Each row of the table below is one of 19 crystals of space group P3m1. The columns give the maximum zone-centre phonon frequency without LO shift, elastic constant C11 and bulk modulus, which we calculated with SevenNet-l3i5 in SevenNet.

```
crystal     max. phonon at Γ, no LO shift (cm⁻¹)  C11 (GPa)  bulk modulus (GPa)
GaInSb2                                   176.86      57.50               34.57
Zn4TeSeS2                                 302.16      79.76               55.89
Al2SbAs                                   315.38      84.71               54.27
Mg2Cu2SeS3                                350.00      82.95               60.68
Co2Ni2SiGe                                386.80     320.14              213.35
CdCu2O3                                   448.37     145.82              110.55
Si11Pb                                    461.39     127.88               70.75
MnZnTeO                                   468.29      72.53               48.64
In3AsPN                                   471.54      93.01               61.91
MgZnCd2O4                                 557.47     134.70              103.96
AlBBiAs                                   587.15      81.29               51.39
CrW3MoN5                                  599.56     499.98              352.49
TaNbN                                     602.74     374.91              253.23
TiTaVC3                                   662.84     500.85              281.47
TaVWC3                                    670.40     450.07              300.30
ZrHfAlN3                                  694.06     406.05              262.95
Cr2WMoN4                                  728.48     475.85              327.47
HfNbCN                                    797.51     470.77              295.23
Si2SnC3                                   911.21     276.10              148.88
```

The highest maximum zone-centre phonon frequency without LO shift in the table belonged to Si2SnC3, with 911.21 cm⁻¹, and the lowest to GaInSb2, with 176.86 cm⁻¹. As a rule, a higher maximum zone-centre phonon frequency without LO shift went along with a higher elastic constant C11 in this table. The rule was a tendency, and it had exceptions. Not all crystals followed this. Compared with CrW3MoN5, Si2SnC3 had a higher maximum zone-centre phonon frequency without LO shift, 911.21 cm⁻¹ against 599.56 cm⁻¹, and still a lower elastic constant C11, 276.10 GPa against 499.98 GPa.

Whether all of these crystals can be made was not something these calculations revealed. Some of them are found only on paper.